The table below lists the band gap and bulk modulus of 14 crystals of two elements, calculated with PBEsol+D3(BJ) in the unnamed code. The mean atomic mass column needs no calculation of the crystal. The formula fixes it.

```
crystal     structure  band gap (eV)  mean atomic mass (u)  bulk modulus (GPa)
Be2C     antifluorite           1.09                  10.0                 215
MgB2        AlB2 type           0.00                  15.3                 154
Na2O     antifluorite           2.18                  20.7                  55
Li2Se    antifluorite           2.75                  31.0                  40
CoF2           rutile           0.03                  32.3                 125
ZnF2           rutile           3.46                  34.5                 113
NiAl        CsCl type           0.00                  42.8                 186
Li2Te    antifluorite           2.25                  47.2                  31
NaBr        rock salt           4.25                  51.4                  25
BaS3          P-42_1m           1.32                  58.4                  47
Rb2S     antifluorite           2.11                  67.7                  20
HgF2         fluorite           0.80                  79.5                 106
CoSb3    skutterudite           0.39                 106.1                 107
MoPt2            Immm           0.00                 162.0                 330
```

In most cases a crystal with a larger band gap than another has a lower bulk modulus. One pair that goes against it is ZnF2 (band gap 3.46 eV, bulk modulus 113 GPa) and BaS3 (band gap 1.32 eV, bulk modulus 47 GPa). ZnF2 has the larger band gap, yet its bulk modulus is higher. Likewise, Be2C has a larger band gap than CoF2 (1.09 eV and 0.03 eV), while its bulk modulus is higher (215 GPa and 125 GPa).